**Calculated change in volume per atom and distance to the site's neighbours of point defects in crystals that contain oxygen**

In this section we turn to 13 point defects in crystals that contain oxygen, whose change in volume per atom and distance to the site's neighbours were calculated with PBE using SIESTA 5.4.2 and are set out in the table below.

```
crystal    crystal structure                                        defect  change in volume (%)  mean distance to neighbours (Å)
NaInRe2O8                I-4                     N-doped, cell of 24 atoms                -8.640                             1.76
TiWO5                 Pmn2_1                                          5% N                -0.215                             1.88
BaSrNb2O6             P4/mmm                                       8.33% N                 0.091                             2.00
WMoO6                 P4/mmm                    Nb-doped, cell of 32 atoms                 1.187                             1.97
SiGeSn2O8               Cmmm                    Sb-doped, cell of 24 atoms                 1.975                             2.11
CsReO4              I4_1/amd                    Mo-doped, cell of 24 atoms                 0.599                             1.79
TiSiO4                  Cmmm                                       6.25% F                 0.848                             2.09
HfWO5                     Pm  10% N, +2% biaxial strain in the (100) plane                 0.428                             1.92
ReWO6                 P4/mmm                     V-doped, cell of 32 atoms                -1.234                             1.89
HfGe2SnO8                I-4                                       12.5% F                 7.880                             2.12
Zn6CdO7                 C2/m                                       14.3% N                 0.039                             2.22
Ir3RuO8                 Cmmm                                       12.5% F                 2.479                             2.11
In2O3                   R-3c                                        25% Si                -7.628                             1.87
```

Of the crystals listed, HfGe2SnO8 with 12.5% F has the largest change in volume per atom, 7.880 %, and N-doped NaInRe2O8 the smallest, at -8.640 %. A tendency can be seen between the two properties, in that a larger change in volume per atom usually comes with a larger distance to the site's neighbours.

The tendency does not hold everywhere. Compared with Zn6CdO7 with 14.3% N, Nb-doped WMoO6 has the larger change in volume per atom (1.187 % against 0.039 %) but a distance to the site's neighbours that is smaller, 1.97 Å against 2.22 Å. The tendency is broken as well by Mo-doped CsReO4 and V-doped ReWO6. Of the two, Mo-doped CsReO4 has the larger change in volume per atom (0.599 % against -1.234 %), whereas its distance to the site's neighbours is smaller: 1.79 Å for Mo-doped CsReO4 and 1.89 Å for V-doped ReWO6. Grouping the crystals shows a mean change in volume per atom of -3.092 % for the 3 that contain rhenium, set against 0.708 % for all the others.